### Results for point defects in crystals that contain sulfur: gap between filled and empty levels and substitution energy

This table collects 14 point defects in crystals that contain sulfur. Their gap between filled and empty levels and substitution energy were calculated with VASP at the r2SCAN level.

| crystal | crystal structure | defect | gap between filled and empty levels (eV) | substitution energy (eV) |
|---|---|---|---|---|
| Sc2S3 | Fddd | Br-doped, cell of 40 atoms | 0.00 | 0.40 |
| MoS2 | – | As-doped, sheet, cell of 36 atoms | 0.00 | 2.20 |
| Rb4Ni3Pd3S8 | C2 | Al-doped, cell of 36 atoms | 0.00 | -0.27 |
| CdSbS2Br | C2/m | Al-doped, cell of 30 atoms | 0.00 | 0.08 |
| CuInS2 | P-4m2 | Cd-doped, cell of 32 atoms | 0.00 | 0.38 |
| Al4SeC2S | I-4 | Sb-doped, cell of 64 atoms | 0.20 | 3.89 |
| CoCu2SnS4 | I-42m | Fe-doped, cell of 32 atoms | 0.24 | -0.02 |
| ZnAg2SnS4 | I-4 | Ge-doped, cell of 32 atoms | 1.06 | 0.15 |
| CdAg2SiS4 | Pmn2_1 | Ge-doped, cell of 32 atoms | 1.39 | 1.06 |
| SnS2 | – | O-doped, sheet, cell of 36 atoms | 1.89 | -1.49 |
| ZnAg2SiS4 | Pc | Hg-doped, cell of 32 atoms | 1.93 | 1.62 |
| CuBS2 | I-42d | O-doped, cell of 32 atoms | 1.98 | -1.68 |
| MnS | I-4m2 | Zn-doped, cell of 32 atoms | 2.16 | 0.42 |
| CuCSN | R3m | Se-doped, cell of 32 atoms | 2.37 | 0.57 |

Knowing the substitution energy of a crystal here tells you little about its gap between filled and empty levels.

Defect energies are given for neutral defects, with atoms exchanged with the pure elements.